Calculated maximum lasting d-shell moment and maximum instantaneous d-shell moment for crystals that contain chromium

For 6 crystals that contain chromium, maximum lasting d-shell moment and maximum instantaneous d-shell moment were calculated with PBEsol+DMFT using w2dynamics 1.1.5 on the bands of Quantum ESPRESSO 7.5. The results are given below. Atomic positions and cell parameters were taken from a preceding rVV10 relaxation. The DMFT results are for the paramagnetic state at 600 K. The column for mean atomic mass is derived from the composition alone.

```
crystal	max. lasting moment of a d shell (μB)	max. instantaneous moment of a d shell (μB)	mean atomic mass (u)
CrCu2S4 (P-42m)	0.1	1.86	43.90
CrCoCuS4 (P222)	1.4	1.91	43.25
CrCo2S4 (P-42m)	0.7	1.94	42.59
VCrTe4 (P-3m1)	3.2	3.44	102.22
CrTe2 (CdI2 type)	3.2	3.45	102.40
CrGa2S4 (P-3m1)	3.9	4.00	45.67
```

- The largest value of maximum lasting d-shell moment is found for CrGa2S4, the smallest for CrCu2S4. The two values are 3.9 μB and 0.1 μB.
- In general, where the maximum lasting d-shell moment is larger, the maximum instantaneous d-shell moment is larger too.
- CrCoCuS4 and CrCo2S4 deviate from this tendency. CrCoCuS4 has the larger maximum lasting d-shell moment of the two (1.4 μB against 0.7 μB), yet its maximum instantaneous d-shell moment is smaller than that of CrCo2S4 (1.91 μB against 1.94 μB).